## Formation energy, band gap and mean nearest-neighbour distance for a set of crystals of space group P4_2/mcm

Here are the formation energy, band gap and mean nearest-neighbour distance I calculated for 6 crystals of space group P4_2/mcm, using PBEsol as implemented in VASP 6.6.1. The column with the mean atomic mass needs no calculation, as it is fixed by the formula.

```
crystal,formation energy (eV/atom),band gap (eV),mean atomic mass (u),mean nearest-neighbour distance (Å)
Cs2TiAg2Te4,-0.718,0.883,116,2.930
ZrWC,0.040,0.000,96,2.407
Cs2TiAg2Se4,-0.949,1.228,94,2.735
Bi2O3,-1.149,0.000,93,2.341
Cs2TiAg2S4,-1.049,1.448,73,2.616
KTaF6,-3.262,6.365,42,2.000
```

ZrWC comes out with the highest formation energy in the table (0.040 eV/atom), and KTaF6 with the lowest formation energy (-3.262 eV/atom). The mean atomic mass and the formation energy broadly go together here, so that a higher mean atomic mass usually comes with a higher formation energy. Not every pair fits, though. Cs2TiAg2Te4 has a mean atomic mass of 116 u and ZrWC one of 96 u, so Cs2TiAg2Te4 is the one with the higher mean atomic mass, and still its formation energy of -0.718 eV/atom is lower than the 0.040 eV/atom of ZrWC.